Comparing minimum optical phonon frequencies among crystals that contain zinc

Here we look at 9 crystals that contain zinc. Their minimum optical phonon frequencies, as listed below, are results of calculations with PBE, performed in VASP. We should point out that the mean atomic mass is simply obtained from the formula and was not calculated.

<table>
<tr><th>crystal</th><th>min. optical phonon at Γ (cm⁻¹)</th><th>mean atomic mass (u)</th></tr>
<tr><td>MgZnO2 (Pmn2_1)</td><td>112</td><td>30.42</td></tr>
<tr><td>MgZn4O5 (R-3m)</td><td>75</td><td>36.58</td></tr>
<tr><td>Zn5SeS4 (R3m)</td><td>49</td><td>53.41</td></tr>
<tr><td>ZnCdSeS (R3m)</td><td>48</td><td>72.21</td></tr>
<tr><td>ZnHgSeS (P3m1)</td><td>31</td><td>94.25</td></tr>
<tr><td>Zn4HgTeSe4 (Imm2)</td><td>26</td><td>90.56</td></tr>
<tr><td>ZnPbTe2 (R3m)</td><td>22</td><td>131.94</td></tr>
<tr><td>MgZnO2 (P4/nmm)</td><td>13</td><td>30.42</td></tr>
<tr><td>SrLaNbZnO6 (F-43m)</td><td>-227</td><td>48.08</td></tr>
</table>

If we compare minimum optical phonon frequency and mean atomic mass, no consistent pattern emerges in this set. Beginners should take care when reading the phonon frequencies in this table. A negative entry does not describe an ordinary vibration but stands for an imaginary frequency, which means that the structure is not stable in the form given.